Computed minimum direct gaps for crystals that contain lanthanum

PBEsol calculations performed in FLEUR provide the minimum direct gaps of the 12 crystals that contain lanthanum collected here. Of the quantities in the table, the mean atomic mass alone is fixed by the formula and is not a calculated result.

| crystal | structure | minimum direct gap (eV) | mean atomic mass (u) |
|---|---|---|---|
| LaInTeSe | R3m | 1.4 | 115.08 |
| La2O3 | P6/mmm | 1.9 | 65.16 |
| KLaBrN | R3m | 2.5 | 67.98 |
| CsLaS2 | R-3m | 2.5 | 83.98 |
| NaLaSe2 | R-3m | 2.6 | 79.96 |
| La2ScAlO6 | P4/mmm | 2.9 | 44.58 |
| LaAlH6 | R-3m | 2.9 | 21.49 |
| LaLuMgO4 | I4mm | 3.0 | 57.45 |
| LaSb5O12 | R-3m | 3.3 | 52.21 |
| La2ScAlO6 | I4/m | 3.5 | 44.58 |
| LiLaO2 | R-3m | 4.3 | 44.46 |
| LaMg2TaO6 | R-3 | 4.3 | 46.45 |

The mean minimum direct gap is 3.3 eV for the 7 crystals that contain oxygen and 2.4 eV for all other crystals in the table. Minimum direct gap and mean atomic mass are negatively correlated in this set: crystals whose minimum direct gap is larger mostly have a lower mean atomic mass. One exception concerns LaMg2TaO6 and LaAlH6. The minimum direct gap is larger for LaMg2TaO6 (4.3 eV) than for LaAlH6 (2.9 eV), whereas the mean atomic mass is higher for LaMg2TaO6 (46.45 u) than for LaAlH6 (21.49 u).